Crystals of space group P6_3/mmc that contain sulfur and their band gaps

We report the band gaps of 10 crystals of space group P6_3/mmc that contain sulfur. The values were obtained from PBE calculations in VASP. The calculations do not provide the mean atomic mass. It is obtained from the formula of each crystal.

| crystal | mean atomic mass (u) | band gap (eV) |
|---|---|---|
| MgS | 28.18 | 2.4 |
| GaS | 50.89 | 2.0 |
| LiSiS3 | 26.24 | 0.0 |
| BiS3 | 76.29 | 0.0 |
| Sb3S | 99.34 | 0.0 |
| TiS2 | 37.33 | 0.2 |
| PbS | 119.63 | 1.4 |
| Na2S | 26.01 | 1.7 |
| GaS3 | 41.48 | 0.0 |
| S | 32.06 | 0.0 |

The band gap does not follow the mean atomic mass in any clear way here.